**Point defects in crystals that contain oxygen: substitution energy and change in volume per atom**

The table holds calculated substitution energy and change in volume per atom for 8 point defects in crystals that contain oxygen. All runs used PET-OMAD-S in UPET.

| crystal | crystal structure | defect | substitution energy (eV) | change in volume (%) |
|---|---|---|---|---|
| MgZnO2 | C2 | In-doped, cell of 36 atoms | 0.986 | 2.4 |
| WO3 | P4/nmm | Te-doped, cell of 32 atoms | 7.115 | 0.2 |
| NbO | Pm-3m | Bi-doped, cell of 24 atoms | 4.275 | 4.0 |
| Sc2SeO2 | I4/mmm | I-doped, cell of 25 atoms | 0.729 | 2.7 |
| Hf2GeSnO8 | Immm | Sc-doped, cell of 36 atoms | 1.851 | 0.1 |
| WMoO6 | P4cc | Nb-doped, cell of 32 atoms | −0.935 | 1.6 |
| Hf2CO | R-3m | Ta-doped, cell of 28 atoms | 1.360 | −0.6 |
| HfWO5 | Pmma | Nb-doped, cell of 28 atoms | −0.287 | 1.3 |

I find no clear link between the change in volume per atom and the substitution energy for these crystals. The change in volume per atom is largest for Bi-doped NbO and smallest for Ta-doped Hf2CO, at 4.0 % and −0.6 % respectively. All defects are neutral. Their energies refer to atoms exchanged with the pure elements.